# Calculated band gap and lattice parameter a of crystals of space group P-43m that contain selenium

For 10 crystals of space group P-43m that contain selenium we calculated the band gap and lattice parameter a with PBE, running VASP, and the results are summarised below. Note on the columns: the mean atomic mass is taken from the formula, not calculated.

| crystal | mean atomic mass (u) | band gap (eV) | a (Å) |
|---|---|---|---|
| Mg4Se | 35.24 | 0.0 | 5.11 |
| Mg3CdSe4 | 62.65 | 1.9 | 6.16 |
| Be4Se3 | 38.99 | 1.0 | 4.94 |
| ZnBe3Se4 | 51.04 | 2.8 | 5.36 |
| Cd4SeS3 | 78.10 | 0.9 | 6.00 |
| TiMoSe4 | 76.62 | 0.0 | 5.49 |
| Be4Se | 23.00 | 0.0 | 4.00 |
| Be4TeSe3 | 50.07 | 2.0 | 5.32 |
| Zn4SeO3 | 48.56 | 0.0 | 4.89 |
| SnSe4 | 86.92 | 0.0 | 5.12 |

The mean atomic mass generally follows the lattice parameter a: where one is larger, the other is usually higher. Compare Mg3CdSe4 and SnSe4: 6.16 Å against 5.12 Å for the lattice parameter a, but 62.65 u against 86.92 u for the mean atomic mass, so the mean atomic mass of Mg3CdSe4 is lower despite its larger lattice parameter a. The largest lattice parameter a belongs to Mg3CdSe4 (6.16 Å), the smallest lattice parameter a to Be4Se (4.00 Å).